These 6 crystals that contain phosphorus are listed with their elastic constant C11, shear modulus and elastic constant C12, which we calculated with PET-OMat-S in UPET.

```
crystal,C11 (GPa),shear modulus (GPa),C12 (GPa)
CrFeCo2P2 (P-62m),323.98,108,112.18
Ga3AsPN (P3m1),130.37,42,54.07
HgP2 (P4_32_12),79.38,28,36.81
Ga3In3Sb2P4 (P3m1),88.56,27,32.11
In5SbP4 (I-4m2),93.29,26,23.14
In3Sb2P (I-4m2),78.68,22,17.75
```

There is no exception here: the order by shear modulus is the order by elastic constant C12.